# Change in volume per atom and distance to the site's neighbours of point defects in crystals that contain gallium

Calculations with PET-OMat-S in UPET 0.3.1 gave the change in volume per atom and distance to the site's neighbours of the 9 point defects in crystals that contain gallium listed here.

```
crystal	crystal structure	defect	change in volume (%)	mean distance to neighbours (Å)
GaIn2Sb2As	P3m1	Zn-doped, cell of 24 atoms	-2.343	2.60
Ga2SbAs	R3m	Sn-doped, cell of 32 atoms	-0.121	2.61
Ga3Pt2	P-3m1	16.7% Sn	4.526	2.98
GaInSe2	P4/mmm	P-doped, cell of 32 atoms	-0.144	2.69
Ga5InP6	P3m1	Ge-doped, cell of 36 atoms	0.129	2.39
GaAlSb2	R3m	Pb-doped, cell of 28 atoms	2.668	2.95
GaW3N	Pm-3m	25% S	6.039	2.24
Ba3Al3Ga2	P6_3/mmc	K-doped, cell of 32 atoms	0.041	3.61
AlGa5SbAs5	P3m1	20% Ge	0.324	2.54
```

In these results, change in volume per atom and distance to the site's neighbours did not appear to be related in any clear way. K-doped Ba3Al3Ga2 had the largest distance to the site's neighbours in the table (3.61 Å), and GaW3N with 25% S had the smallest distance to the site's neighbours (2.24 Å). The 3 crystals that contain aluminium had a mean distance to the site's neighbours of 3.03 Å, the others one of 2.58 Å.